Density and Fermi velocity for a set of crystals of space group P4mm that contain silver

For 11 crystals of space group P4mm that contain silver, density and Fermi velocity were computed at the r2SCAN level using the unnamed plane-wave code and are summarized in the table.

| crystal | density (g/cm³) | mean Fermi velocity (×10⁵ m/s) |
|---|---|---|
| TiCuAgW | 11.0 | 4.222 |
| Ti2CuAg | 7.2 | 3.834 |
| ZrAlCuAg | 7.3 | 4.742 |
| TiAlAg2 | 7.3 | 4.301 |
| TiCuAgRu | 9.1 | 4.041 |
| TiAgRuW | 11.5 | 3.646 |
| NbAlCuAg | 7.9 | 6.585 |
| Cu2AgPt | 12.9 | 8.661 |
| AlCu2Ag | 8.0 | 11.360 |
| TaAlCuAg | 10.4 | 6.685 |
| NiCu2Ag | 9.7 | 5.461 |

Among the listed crystals, density is highest for Cu2AgPt (12.9 g/cm³) and lowest for Ti2CuAg (7.2 g/cm³). Fermi velocity varies independently of density across the listed crystals, as far as the table shows. Despite similar density (7.9 g/cm³ for NbAlCuAg, 8.0 g/cm³ for AlCu2Ag), the Fermi velocity differs markedly: 6.585 ×10⁵ m/s against 11.360 ×10⁵ m/s. It is not established by these calculations that all listed crystals can be synthesised, and some of them exist only as models.